Computed distance to the site's neighbours and gap between filled and empty levels of point defects in crystals that contain hafnium

For 8 point defects in crystals that contain hafnium, I calculated the distance to the site's neighbours and gap between filled and empty levels with PBE in the unnamed plane-wave code, and the results are in the table below.

| crystal | crystal structure | defect | mean distance to neighbours (Å) | gap between filled and empty levels (eV) |
|---|---|---|---|---|
| Zr3Hf2S10 | – | 5% As, sheet | 2.729 | 0.00 |
| ZrHfSi2O8 | I-4m2 | Bi-doped, cell of 48 atoms | 2.326 | 0.10 |
| ZrHf3O8 | P1 | N-doped, cell of 24 atoms | 2.163 | 0.96 |
| HfO2 | P2_1/c | La-doped, cell of 24 atoms | 2.419 | 0.00 |
| ZrHfTe2S2 | – | As-doped, sheet, cell of 36 atoms | 2.623 | 0.00 |
| HfTiNi2Sn2 | Pmn2_1 | As-doped, cell of 24 atoms | 2.804 | 0.00 |
| HfSi5N8 | Pm | Bi-doped, cell of 42 atoms | 2.153 | 0.18 |
| ZrHfSiGeO8 | I-4 | Nb-doped, cell of 48 atoms | 2.190 | 1.11 |

On the whole, the gap between filled and empty levels falls as the distance to the site's neighbours rises in this table. Nb-doped ZrHfSiGeO8 doesn't follow this. Its distance to the site's neighbours is larger than that of Bi-doped HfSi5N8 (2.190 Å against 2.153 Å), yet its gap between filled and empty levels, 1.11 eV, is larger than the 0.18 eV of Bi-doped HfSi5N8. As-doped HfTiNi2Sn2 has the largest distance to the site's neighbours in the table, at 2.804 Å, and Bi-doped HfSi5N8 the smallest, at 2.153 Å. With 2.163 Å for N-doped ZrHf3O8 and 2.153 Å for Bi-doped HfSi5N8, the distance to the site's neighbours is close, but the gap between filled and empty levels comes out at 0.96 eV and 0.18 eV respectively. Averaged over the 3 crystals that contain silicon, the distance to the site's neighbours comes to 2.223 Å. For the rest it is 2.548 Å.